## Crystals of space group Cm: Young's modulus and bulk modulus

Calculations with MACE-MPA-0 in MACE 0.3.16 give the Young's modulus and bulk modulus for the 17 crystals of space group Cm in the table below.

```
crystal        Young's modulus (GPa)  bulk modulus (GPa)
W2MoSi5Ge                        446               267.6
InB5N6                           276               180.3
Nb3Co3Ni5                        255               223.7
Fe4Ni3PdB8                       237               218.6
Ta2RuCN2                         180               195.8
Pd3PtSi2Ge2                      135               135.1
Mg5ZnAl3GaO12                    128               151.9
ScAlIn2O6                        122               120.1
Si6Ge2SnC3                       109               110.5
GdSc3O6                          102               111.3
Zn5CuO6                           93               126.8
AlGa2InS6                         70                59.0
BaSrAlGa7                         65                45.2
AlGa4In3Sb8                       58                45.5
Ti4SN4O                           58                53.0
GaBi2SbTe6                        20                21.1
BiSbTe2S                          17                 9.2
```

On the whole, the bulk modulus is higher where the Young's modulus is higher, although this is a tendency and not a strict rule. InB5N6 and Fe4Ni3PdB8 go against the tendency. Although the Young's modulus of InB5N6 is higher (276 GPa versus 237 GPa), its bulk modulus is lower than that of Fe4Ni3PdB8 (180.3 GPa versus 218.6 GPa). Si6Ge2SnC3 and Zn5CuO6 also go against the tendency. Although Si6Ge2SnC3 has the higher Young's modulus (109 GPa compared with 93 GPa), its bulk modulus (110.5 GPa) is lower than that of Zn5CuO6 (126.8 GPa). The Young's modulus ranges from 17 GPa for BiSbTe2S up to 446 GPa for W2MoSi5Ge. Averaged over the 3 crystals that contain antimony, the Young's modulus is 32 GPa, compared with 163 GPa for the remaining crystals.